## Results for films with (110) faces: minimum direct gap, electron affinity and ionisation energy

Below are 12 films with (110) faces with their minimum direct gap, electron affinity and ionisation energy, each calculated with SCAN using VASP 6.6.1. Structure relaxation had been done separately, with PBEsol.

```
crystal         crystal structure                     film  minimum direct gap (eV)  electron affinity (eV)  ionisation energy (eV)
ScInN2(110)                P4/mmm                   11.4 Å                      0.9                     3.5                     3.9
AlN(110)                rock salt                    8.6 Å                      1.4                     3.4                     4.7
ZnTe(110)             zinc blende                    6.4 Å                      2.1                     3.7                     5.3
Y2ScInN4(110)                P4mm                    7.1 Å                      1.3                     2.3                     3.6
Sc4AlN5(110)                 C2/m                    8.8 Å                      1.0                     2.3                     3.3
AlSb(110)             zinc blende                    8.7 Å                      1.4                     4.2                     5.1
Na2ZnGeO4(110)             C222_1                   10.9 Å                      3.2                     2.6                     5.8
InAs(110)                       –  11 Å, As at the surface                      0.9                     4.2                     5.0
MgWO4(110)               I4_1/amd                    7.1 Å                      4.2                     3.3                     7.5
CsI(110)                rock salt                    8.1 Å                      3.9                     1.3                     5.2
ZnS(110)                        –   10 Å, S at the surface                      3.0                     3.3                     6.3
SnSe(110)               rock salt                    4.2 Å                      1.6                     3.6                     5.0
```

The ionisation energy and the minimum direct gap tend to move in the same direction here, so crystals with a higher ionisation energy generally have a larger minimum direct gap. Compare InAs(110) and Y2ScInN4(110). The ionisation energy is higher for InAs(110) (5.0 eV against 3.6 eV), but the minimum direct gap of InAs(110) is smaller (0.9 eV against 1.3 eV), contrary to the trend. If we split the table, the 3 crystals that contain indium come to a mean minimum direct gap of 1.0 eV, compared with 2.4 eV for the remaining ones.